I calculated the volume per atom and density of 14 crystals of space group R-3m that contain tellurium with PET-MAD-S 1.6 in UPET. The results are in the table. Unlike the other columns, the mean atomic mass follows directly from the formula.

```
crystal	mean atomic mass (u)	volume per atom (Å³)	density (g/cm³)
Rb4TeS	84	44.832	3.096
KScTe2	85	32.457	4.339
KLaTe2	108	39.042	4.606
KYTe2	96	35.617	4.466
Sn4TeSe3	105	28.660	6.079
SnPb6Te7	161	34.801	7.686
MgZnTe2	86	25.179	5.686
MgCdTe2	98	27.428	5.932
Bi4Te2Se	167	34.253	8.104
SnPbTe2	145	33.884	7.120
Hg2TeS	140	24.745	9.409
In2GeTe4	116	29.786	6.472
GeBi2Te4	143	31.560	7.524
BaHgTe2	148	35.523	6.931
```

In most cases, the crystal with the higher mean atomic mass also has the higher density. Not every pair follows the tendency. BaHgTe2 has a higher mean atomic mass than Hg2TeS (148 u against 140 u), yet its density of 6.931 g/cm³ is lower than the 9.409 g/cm³ of Hg2TeS.

The volume per atom is 35.523 Å³ for BaHgTe2 and 24.745 Å³ for Hg2TeS. That difference explains why BaHgTe2 is the less dense crystal despite its heavier atoms, since density is mean atomic mass divided by volume per atom. Down one group, with the rest of the formula fixed, the density rises at each step: KScTe2 4.339 g/cm³, KYTe2 4.466 g/cm³, KLaTe2 4.606 g/cm³. Averaged over the 3 crystals that contain potassium, the density is 4.470 g/cm³, against 6.731 g/cm³ for the rest. Of the crystals in the table, Hg2TeS has the highest density, 9.409 g/cm³, and Rb4TeS the lowest density, 3.096 g/cm³.